# Results for crystals of space group Amm2: mean nearest-neighbour distance and density

The table that follows gives calculated values of mean nearest-neighbour distance and density for 14 crystals of space group Amm2. All calculations were run in UPET with PET-MAD-S 1.6.

| crystal | mean nearest-neighbour distance (Å) | density (g/cm³) |
|---|---|---|
| TiWO5 | 1.8701 | 5.74 |
| Si3GeC4 | 1.8952 | 3.96 |
| KLaTi2O6 | 2.0828 | 5.15 |
| TaNb4N5 | 2.2256 | 9.47 |
| Nb2CN | 2.2403 | 7.82 |
| TiSnPb2S6 | 2.4206 | 4.57 |
| Al2Ga2SbAs3 | 2.4860 | 4.59 |
| Al3In3Sb2AsP3 | 2.5088 | 4.47 |
| TiAl3CuPt | 2.6547 | 7.41 |
| Zn3HgTe4 | 2.6693 | 6.24 |
| Na4Au2SbAs | 2.8259 | 5.83 |
| Sc4Zr2VTe2 | 2.8714 | 5.50 |
| YCdSn2 | 3.0291 | 6.81 |
| MgIn | 3.0666 | 5.06 |

Across these crystals, density and mean nearest-neighbour distance appear to vary independently of one another. Within this set, MgIn shows the largest mean nearest-neighbour distance and TiWO5 the smallest.